## Calculated values of electron affinity, minimum direct gap and surface energy for films that contain cadmium

The following table contains calculated electron affinity, minimum direct gap and surface energy for 14 films that contain cadmium. The calculations were done with PBEsol in the unnamed code.

\begin{tabular}{lrrrrr}
\hline
crystal & crystal structure & film & electron affinity (eV) & minimum direct gap (eV) & surface energy (J/m²) \\
\hline
Zn2CdHg3Se3S3(10-10) & P31m & 18.5 Å & 4.9 & 0.678 & 0.264 \\
CdHClO(11-20) & P6\_3mc & 5.5 Å & 4.5 & 2.881 & 0.435 \\
MgCd5SeS5(10-10) & P31m & 18.6 Å & 4.5 & 1.604 & 0.396 \\
CdS(110) & zinc blende & 10.3 Å & 4.4 & 1.546 & 0.436 \\
Cd2As3I(001) & C2/c & 7.8 Å & 4.4 & 0.472 & 0.522 \\
GaCdSbSe(11-20) & R3m & 6.5 Å & 4.3 & 1.041 & 0.442 \\
ZnCdSe2(11-20) & R3m & 8.3 Å & 4.1 & 1.583 & 0.323 \\
MgCdTe2(11-20) & P3m1 & 6.9 Å & 3.4 & 2.188 & 0.306 \\
InCdSbS(11-20) & R3m & 4.4 Å & 3.4 & 1.891 & 0.285 \\
Mg2CdSeS2(100) & Cmc2\_1 & 6.2 Å & 3.4 & 2.656 & 0.581 \\
K2ZnCdBi2(11-20) & P-6m2 & 9.6 Å & 3.2 & 0.629 & 0.363 \\
NaCdSb(010) & Pnma & 4.7 Å & 3.2 & 0.622 & 0.452 \\
CdCN2(11-20) & R-3m & 8.8 Å & 2.8 & 2.251 & 0.489 \\
Cs4CdAsP(11-20) & R3m & 12.4 Å & 1.8 & 0.585 & 0.209 \\
\hline
\end{tabular}

In this set, the electron affinity is largest for Zn2CdHg3Se3S3(10-10) and smallest for Cs4CdAsP(11-20). Within this set, the electron affinity and the minimum direct gap vary without any evident connection. Separating the 5 crystals that contain selenium from the rest gives mean electron affinities of 4.2 eV and 3.5 eV, respectively.